# Table: mean nearest-neighbour distance, formation energy and density of crystals of space group Pnma

This table covers 16 crystals of space group Pnma. It shows mean nearest-neighbour distance, formation energy and density. These were computed with PET-OMat-S, using UPET.

| crystal | mean nearest-neighbour distance (Å) | formation energy (eV/atom) | density (g/cm³) |
|---|---|---|---|
| CsBaI3 | 3.57 | −1.846 | 4.10 |
| ZnAsS | 2.38 | −0.299 | 4.20 |
| BaBr2 | 3.31 | −2.364 | 4.58 |
| Ca2Pb | 3.25 | −0.556 | 4.83 |
| ScNiSi | 2.48 | −0.881 | 4.89 |
| PbSnS3 | 2.60 | −0.451 | 5.56 |
| ZrGe | 2.72 | −0.805 | 7.13 |
| MnCoN | 2.01 | 0.002 | 7.79 |
| CoMoSi | 2.36 | −0.499 | 8.03 |
| CoGe | 2.35 | −0.209 | 8.21 |
| HfMoSi | 2.59 | −0.696 | 10.08 |
| ZrPtSi | 2.59 | −1.173 | 10.52 |
| MnIrSi | 2.43 | −0.548 | 10.86 |
| NbIrSi | 2.51 | −0.854 | 11.50 |
| NiReP | 2.26 | −0.263 | 12.61 |
| GaIr | 2.54 | −0.296 | 14.26 |

Formation energy and mean nearest-neighbour distance tend to move in opposite directions. Where the formation energy is higher, the mean nearest-neighbour distance is usually smaller. Compare PbSnS3 with ScNiSi. PbSnS3 has the higher formation energy: −0.451 eV/atom against −0.881 eV/atom. Its mean nearest-neighbour distance is larger, though: 2.60 Å against 2.48 Å.

The mean formation energy is −0.235 eV/atom for the 3 crystals that contain cobalt, and −0.849 eV/atom for the others. The formation energy of Ca2Pb is −0.556 eV/atom. For MnIrSi, it is −0.548 eV/atom, nearly the same. But the mean nearest-neighbour distance values are 3.25 Å and 2.43 Å. The highest formation energy in the table belongs to MnCoN. The lowest belongs to BaBr2.